**Calculated minimum direct gap, ionisation energy and electron affinity of films with (001) faces**

The table below lists the minimum direct gap, ionisation energy and electron affinity of 7 films with (001) faces, as calculated with r2SCAN+D3(BJ) in VASP. Relaxation of the crystal structures had been carried out with r2SCAN in advance.

```
crystal,crystal structure,film,minimum direct gap (eV),ionisation energy (eV),electron affinity (eV)
SiGeO4(001),P-42_1m,16.7 Å,1.6,6.6,5.0
CdO(001),rock salt,4.7 Å,1.8,5.0,4.6
Sb2O3(001),Pccn,10.8 Å,2.3,5.4,3.3
GeO2(001),P4_12_12,5.4 Å,2.8,8.4,5.6
PbF2(001),P4_12_12,8.0 Å,5.1,6.8,1.8
CaSO4(001),Cmcm,3.5 Å,6.2,7.2,1.5
MgF2(001),rutile,7.5 Å,6.9,8.2,1.3
```

The lowest ionisation energy is obtained for CdO(001), with 5.0 eV, and the highest for GeO2(001), with 8.4 eV. Crystals with a larger minimum direct gap mostly have a higher ionisation energy as well. This does not hold for CaSO4(001) and GeO2(001). The minimum direct gap of CaSO4(001) is larger (6.2 eV against 2.8 eV), but its ionisation energy is lower (7.2 eV against 8.4 eV).